Shear modulus, Poisson's ratio and Debye temperature: calculated values for crystals of two elements

This table gives calculated values of the shear modulus, Poisson's ratio and Debye temperature for 16 crystals of two elements, obtained with r2SCAN in VASP.

```json
[
  {"crystal": "Si2C (P3m1)", "shear modulus (GPa)": 93, "Poisson's ratio": 0.24, "elastic Debye temperature (K)": 793.0},
  {"crystal": "ScAl2 (cubic Laves)", "shear modulus (GPa)": 78, "Poisson's ratio": 0.18, "elastic Debye temperature (K)": 634.8},
  {"crystal": "MgO (wurtzite)", "shear modulus (GPa)": 47, "Poisson's ratio": 0.33, "elastic Debye temperature (K)": 598.9},
  {"crystal": "MoP (Pnma)", "shear modulus (GPa)": 120, "Poisson's ratio": 0.25, "elastic Debye temperature (K)": 551.2},
  {"crystal": "SnO2 (Fd-3m)", "shear modulus (GPa)": 59, "Poisson's ratio": 0.24, "elastic Debye temperature (K)": 436.7},
  {"crystal": "VPt2 (Immm)", "shear modulus (GPa)": 122, "Poisson's ratio": 0.31, "elastic Debye temperature (K)": 366.3},
  {"crystal": "HfCo (CsCl type)", "shear modulus (GPa)": 85, "Poisson's ratio": 0.27, "elastic Debye temperature (K)": 345.0},
  {"crystal": "Pd3Ir (Cu3Au type)", "shear modulus (GPa)": 91, "Poisson's ratio": 0.33, "elastic Debye temperature (K)": 342.8},
  {"crystal": "KF (rock salt)", "shear modulus (GPa)": 18, "Poisson's ratio": 0.28, "elastic Debye temperature (K)": 334.2},
  {"crystal": "SiSn (rock salt)", "shear modulus (GPa)": 28, "Poisson's ratio": 0.33, "elastic Debye temperature (K)": 268.7},
  {"crystal": "YBi (rock salt)", "shear modulus (GPa)": 36, "Poisson's ratio": 0.24, "elastic Debye temperature (K)": 224.5},
  {"crystal": "LaSn3 (Cu3Au type)", "shear modulus (GPa)": 29, "Poisson's ratio": 0.29, "elastic Debye temperature (K)": 218.6},
  {"crystal": "Mg3Bi2 (P-3m1)", "shear modulus (GPa)": 17, "Poisson's ratio": 0.32, "elastic Debye temperature (K)": 187.6},
  {"crystal": "CdTe (wurtzite)", "shear modulus (GPa)": 14, "Poisson's ratio": 0.35, "elastic Debye temperature (K)": 158.2},
  {"crystal": "BaPb2 (CdI2 type)", "shear modulus (GPa)": 17, "Poisson's ratio": 0.28, "elastic Debye temperature (K)": 143.5},
  {"crystal": "CsAu (CsCl type)", "shear modulus (GPa)": 8, "Poisson's ratio": 0.26, "elastic Debye temperature (K)": 104.4}
]
```

VPt2 has the highest shear modulus in the table (122 GPa). The lowest shear modulus is found for CsAu (8 GPa). Crystals with a higher Debye temperature tend to have a higher shear modulus. The tendency does not hold for ScAl2 and VPt2. The Debye temperature of ScAl2, 634.8 K, is higher than that of VPt2, 366.3 K, but its shear modulus, 78 GPa, is lower than the 122 GPa of VPt2. A further case is given by MgO, whose Debye temperature is 598.9 K and thus higher than that of Pd3Ir (342.8 K). Its shear modulus, however, is lower: 47 GPa for MgO against 91 GPa for Pd3Ir.